The table lists the band gaps of 7 crystals of three elements, which I calculated with G0W0@LDA in ABINIT 10.8.3. Before these calculations, the structures were relaxed with PBEsol. The mean atomic mass is taken from the formula and is not an output of the calculations.

```json
[
  {"crystal": "KMgF3", "structure": "cubic perovskite", "mean atomic mass (u)": 24.08, "band gap (eV)": 11.7},
  {"crystal": "ZrGeO4", "structure": "P-4m2", "mean atomic mass (u)": 37.98, "band gap (eV)": 2.2},
  {"crystal": "CsAuTe", "structure": "Pmma", "mean atomic mass (u)": 152.49, "band gap (eV)": 1.8},
  {"crystal": "SiGeO4", "structure": "Cmmm", "mean atomic mass (u)": 27.45, "band gap (eV)": 5.5},
  {"crystal": "KNbO3", "structure": "Pm", "mean atomic mass (u)": 36.00, "band gap (eV)": 3.3},
  {"crystal": "TiSiO4", "structure": "F-43m", "mean atomic mass (u)": 23.32, "band gap (eV)": 7.3},
  {"crystal": "BaLiAs", "structure": "P-6m2", "mean atomic mass (u)": 73.06, "band gap (eV)": 0.8}
]
```

In general, where the band gap is larger, the mean atomic mass tends to be lower. Compared with TiSiO4, KMgF3 has a larger band gap (11.7 eV against 7.3 eV) and still a mean atomic mass that is higher (24.08 u against 23.32 u). The largest band gap I found is that of KMgF3 (11.7 eV). The smallest band gap is that of BaLiAs (0.8 eV).